Here we look at 6 crystals that contain selenium. Their density and volume per atom, as listed below, are results of calculations with PBE, performed in VASP. The mean atomic mass given in the table is not a result of the calculations. It follows directly from the chemical formula.

```
crystal,density (g/cm³),mean atomic mass (u),volume per atom (Å³)
AgSn2SeI3 (P-6m2),4.04,115.0,47.2
PdPtSe2 (P4_2/m),9.28,114.9,20.6
GaBiSe4 (Cmmm),6.11,99.1,26.9
TiPdSe4 (P6/mmm),6.62,78.4,19.6
Be2CdSe3 (Cmc2_1),4.90,61.2,20.7
Si3Se2 (R-3c),2.81,48.4,28.7
```

In most cases, a crystal whose volume per atom is larger has a density that is lower. The trend does not hold for AgSn2SeI3 and Si3Se2. Although the volume per atom of AgSn2SeI3 is larger (47.2 Å³ compared with 28.7 Å³), its density of 4.04 g/cm³ is higher than the 2.81 g/cm³ of Si3Se2.

AgSn2SeI3 is denser than Si3Se2 even though its volume per atom is larger. The reason is that its atoms are heavier on average, with a mean atomic mass of 115.0 u against 48.4 u. Density is the mean atomic mass divided by the volume per atom, so the heavier atoms more than make up for the extra volume. A similar volume per atom does not imply a similar density, as PdPtSe2 (20.6 Å³, 9.28 g/cm³) and Be2CdSe3 (20.7 Å³, 4.90 g/cm³) show.